### Crystals of three elements: minimum direct gaps

We ran WC calculations in ABINIT on 13 crystals of three elements, and what you see in the table are the resulting minimum direct gaps. Before these calculations, the crystal structures had already been relaxed with r2SCAN. You get the mean atomic mass straight from the formula, so it isn't a calculated result.

```
crystal           minimum direct gap (eV)  mean atomic mass (u)
CaTiO3 (P4mm)                        2.87                  27.2
V2Zn2O7 (C2/m)                       2.24                  31.3
CsBe4P3 (P4/mmm)                     0.85                  32.7
MgZn3O4 (P3m1)                       1.11                  35.6
BaSO4 (Cmcm)                         5.92                  38.9
Na4PbO3 (Cc)                         2.31                  43.4
K2SnCl6 (Fm-3m)                      2.38                  45.5
La2MgO4 (I4/mmm)                     2.50                  52.3
Ta2MoO8 (Cmm2)                       1.61                  53.3
Cs2SnCl6 (Fm-3m)                     2.65                  66.4
CsBiF4 (R-3m)                        4.60                  69.6
CsCd4P3 (P4/mmm)                     0.41                  84.4
Cs2TeI6 (Fm-3m)                      1.59                 128.3
```

The minimum direct gap spans from 0.41 eV for CsCd4P3 up to 5.92 eV for BaSO4. So here the minimum direct gap doesn't follow the mean atomic mass in any obvious way.